We look at 6 crystals of space group P321. The table gives their formation energy and net spin moment per atom. The values were calculated in VASP with PBEsol.

| crystal | formation energy (eV/atom) | net moment per atom (μB) |
|---|---|---|
| Ta5NbFe2S12 | -1.125 | 0.1 |
| Ta5V5N12 | -1.245 | 0.1 |
| Ta5NbV2S12 | -1.249 | 0.2 |
| Ta5Cr5N12 | -0.903 | 0.3 |
| HfCrO2 | -2.027 | 0.5 |
| Co7Rh3Ru2 | 0.107 | 0.7 |

The formation energy ranges from -2.027 eV/atom for HfCrO2 to 0.107 eV/atom for Co7Rh3Ru2. The net spin moment per atom and the formation energy show no clear relation in this table.